Results for crystals that contain titanium: exciton binding energy and refractive index at 589 nm with excitons

This table holds calculated exciton binding energy and refractive index at 589 nm with excitons for 12 crystals that contain titanium. The calculations used G0W0+BSE and were run in VASP 6.6.1. For the structures, I used the result of a relaxation with r2SCAN done before these runs.

| crystal | structure | binding energy of the lowest direct exciton (eV) | refractive index at 589 nm, with excitons |
|---|---|---|---|
| Ba2TiSnO6 | P4mm | 0.86 | 2.15 |
| TiZnO3 | R-3 | 0.54 | 2.24 |
| Ba2HfTiO6 | P4mm | 0.66 | 2.18 |
| SrTiO3 | I4/mcm | 0.40 | 2.40 |
| Ba2ZrTiO6 | Fm-3m | 0.55 | 2.33 |
| Ba2HfTiO6 | Fm-3m | 0.61 | 2.28 |
| TiGe3O8 | P-4m2 | 1.68 | 1.58 |
| MgTiO3 | R3c | 1.06 | 2.11 |
| TiSi3O8 | Cmmm | 0.74 | 1.99 |
| ZrHf2TiO8 | Immm | 0.68 | 2.21 |
| CaTiO3 | R3c | 0.69 | 2.25 |
| BaCaTi2O6 | P4/mmm | 0.50 | 2.50 |

In this set, TiGe3O8 has the largest exciton binding energy and SrTiO3 the smallest exciton binding energy, with values of 1.68 eV and 0.40 eV. The exciton binding energy and the refractive index at 589 nm with excitons tend to move in opposite directions in this set. Against this trend, Ba2HfTiO6 (Fm-3m) has a refractive index at 589 nm with excitons of 2.28, which is higher than the 2.24 of TiZnO3, although its exciton binding energy of 0.61 eV is larger than the 0.54 eV of TiZnO3.